Calculated maximum gap near the Fermi level, change in volume per atom, maximum atomic spin moment and distance to the site's neighbours for point defects in crystals that contain sodium

We run r2SCAN calculations in VASP on 14 point defects in crystals that contain sodium and collect their maximum gap near the Fermi level, change in volume per atom, maximum atomic spin moment and distance to the site's neighbours in the table below.

\begin{tabular}{lrrrrrr}
\hline
crystal & crystal structure & defect & max. gap near the Fermi level (eV) & change in volume (\%) & max. spin moment of an atom (μB) & mean distance to neighbours (Å) \\
\hline
Na4SeSO8 & F222 & Cl-doped, cell of 28 atoms & 3.0 & 7.8 & 0.2 & 2.6847 \\
Na2WO4 & spinel & Ta-doped, cell of 28 atoms & 5.2 & 1.2 & 0.2 & 1.8617 \\
NaBeAs & P6\_3/mmc & Fe-doped, cell of 24 atoms & 0.5 & 3.1 & 3.2 & 2.3350 \\
NaNO2 & Imm2 & P-doped, cell of 32 atoms & 1.2 & 6.6 & 0.2 & 1.5637 \\
Na3BiO4 & P2/c & Ge-doped, cell of 32 atoms & 2.1 & -2.6 & 0.4 & 1.9353 \\
Na3SbO4 & P-43n & Sn-doped, cell of 32 atoms & 2.8 & 0.3 & 0.2 & 1.9675 \\
Na2SO4 & Fddd & Cd-doped, cell of 28 atoms & 3.1 & 3.7 & 0.4 & 2.6087 \\
Na3Sb & P6\_3/mmc & Ge-doped, cell of 24 atoms & 0.5 & -1.2 & 0.2 & 3.2513 \\
Na2MoO4 & spinel & Mn-doped, cell of 28 atoms & 1.6 & -2.5 & 4.4 & 2.1766 \\
NaCa2TlI6 & Amm2 & Te-doped, cell of 30 atoms & 2.8 & -0.2 & 0.4 & 3.2700 \\
Na3AsSe3 & R3c & Si-doped, cell of 28 atoms & 1.1 & 0.5 & 0.2 & 2.2798 \\
KNa3I4 & Pm-3m & S-doped, cell of 32 atoms & 4.0 & -1.3 & 0.4 & 3.0686 \\
Rb2NaFeF6 & Fm-3m & Ba-doped, cell of 40 atoms & 2.8 & 0.0 & 4.1 & 2.8596 \\
NaNO3 & R-3c & Hg-doped, cell of 40 atoms & 1.7 & 3.8 & 0.4 & 2.5904 \\
\hline
\end{tabular}

Sorting by maximum gap near the Fermi level doesn't sort the crystals by distance to the site's neighbours in any clear way.